Work function and density of states near the Fermi level computed for a set of films that contain tungsten

Below are the work function and density of states near the Fermi level of 15 films that contain tungsten. They were calculated with VASP 6.6.1, using r2SCAN+rVV10. All structures used here had been relaxed beforehand with PBE.

```
crystal         crystal structure                     film  work function (eV)  DOS within 0.2 eV of the Fermi level (states/eV per atom)
TiTa4WC6(010)                C2/m                   14.1 Å               4.077                                                      0.354
WN(11-20)                 WC type                    8.6 Å               4.642                                                      0.454
WGe2(100)                  I4/mmm                    5.0 Å               4.868                                                      0.476
WMoN2(100)                   Imm2                    7.2 Å               4.558                                                      0.569
TaW2Mo2(100)                    –  13 Å, Ta at the surface               3.900                                                      0.652
WMo(010)                     Cmmm                   11.2 Å               4.741                                                      0.659
PtW2Si2Ge(010)                  –   8 Å, Pt at the surface               4.835                                                      0.663
CrW4(0001)                   R-3m                   13.5 Å               4.308                                                      0.670
NbW2Mo2(100)                    –  13 Å, Nb at the surface               3.727                                                      0.706
W2Mo(110)                    C2/m                    9.0 Å               4.072                                                      0.709
TiVW2N2(100)                 Imm2                    4.2 Å               3.805                                                      0.731
NbWMo(010)                      –   9 Å, Mo at the surface               4.678                                                      0.794
WSi2(100)                  I4/mmm                    4.8 Å               5.130                                                      0.811
Ta2W(110)                  P4/mmm                    4.6 Å               4.679                                                      1.056
TiW2(100)                    Fmmm                    6.3 Å               3.986                                                      1.210
```

The calculated density of states near the Fermi level was highest for TiW2(100) (1.210 states/eV per atom) and lowest for TiTa4WC6(010) (0.354 states/eV per atom). Comparing density of states near the Fermi level with work function for these crystals gave no clear tendency in either direction. Although TaW2Mo2(100) and WMo(010) were nearly matched in density of states near the Fermi level (0.652 states/eV per atom against 0.659 states/eV per atom), the work function came out at 3.900 eV for TaW2Mo2(100) and 4.741 eV for WMo(010).